A worked example: substitution energy and distance to the site's neighbours in bromine-doped crystals

Each row of the table is one of 15 bromine-doped crystals, and the columns give the substitution energy and distance to the site's neighbours. These values were obtained by calculation with PBEsol in VASP 6.6.1.

```
crystal	crystal structure	defect	substitution energy (eV)	mean distance to neighbours (Å)
Cs2AgSbCl6	Fm-3m	Br-doped, cell of 30 atoms	0.24	2.7521
Ba2AgIO6	Fm-3m	Br-doped, cell of 40 atoms	3.68	1.8751
CdHg5SeS5	P3m1	Br-doped, cell of 36 atoms	-0.22	2.9772
MoTeS	–	Br-doped, sheet, cell of 36 atoms	0.42	2.5877
SrS2	I4/mcm	Br-doped, cell of 24 atoms	0.32	2.7564
PdTe2	CdI2 type	Br-doped, cell of 27 atoms	0.06	2.7232
Bi2Sb2Te3Se3	–	Br-doped, sheet, cell of 20 atoms	-0.37	3.2104
Se	P3_121	Br-doped, cell of 27 atoms	0.46	2.8318
AgI	wurtzite	Br-doped, cell of 36 atoms	-0.03	2.7018
Cu2ZnSnSe4	I-42m	Br-doped, cell of 32 atoms	0.24	2.6744
Sc2Ge2S5	–	Br-doped, sheet, cell of 36 atoms	0.25	2.7270
PdSeS	P2_1/c	Br-doped, cell of 24 atoms	0.53	2.6149
Rb2SbCl6	Fm-3m	Br-doped, cell of 36 atoms	0.22	2.6773
HgS	zinc blende	Br-doped, cell of 32 atoms	-0.30	2.9304
ZnS	P6_3mc	Br-doped, cell of 48 atoms	2.05	2.6235
```

- In this table, distance to the site's neighbours and substitution energy tend to pull against each other, with a larger distance to the site's neighbours in most cases pairing with a lower substitution energy.
- The trend breaks for Br-doped Se and Br-doped Rb2SbCl6: Br-doped Se has a larger distance to the site's neighbours (2.8318 Å, against 2.6773 Å for Br-doped Rb2SbCl6), but the substitution energy of Br-doped Se is higher, at 0.46 eV against 0.22 eV.
- A second case worth looking at involves Br-doped SrS2 and Br-doped AgI. Here Br-doped SrS2 has the larger distance to the site's neighbours, with 2.7564 Å against 2.7018 Å for Br-doped AgI. Its substitution energy, however, is higher, at 0.32 eV compared with −0.03 eV for Br-doped AgI.